**Results for films that contain gallium: minimum direct gap and electron affinity**

The table lists minimum direct gap and electron affinity for 7 films that contain gallium, calculated with PBE+D4 in VASP 6.6.1. These calculations use structures relaxed with PBE.

| crystal | crystal structure | film | minimum direct gap (eV) | electron affinity (eV) |
|---|---|---|---|---|
| Ga2O3(100) | C2/m | 18.2 Å | 1.99 | 5.047 |
| GaN(10-10) | wurtzite | 11.2 Å | 1.47 | 4.204 |
| GaInSbAs(11-20) | P3m1 | 6.6 Å | 1.07 | 4.274 |
| Al2Ga2InSb5(11-20) | R3m | 8.9 Å | 0.98 | 3.937 |
| Ga3As2P(010) | Imm2 | 18.0 Å | 0.96 | 4.008 |
| AlGaIn2N4(010) | Cm | 8.4 Å | 0.79 | 4.549 |
| GaAs(110) | zinc blende | 16.3 Å | 0.67 | 4.208 |

Here the electron affinity and the minimum direct gap are not clearly related. Mean minimum direct gap: 0.90 eV for the 3 crystals that contain arsenic, 1.31 eV for the others.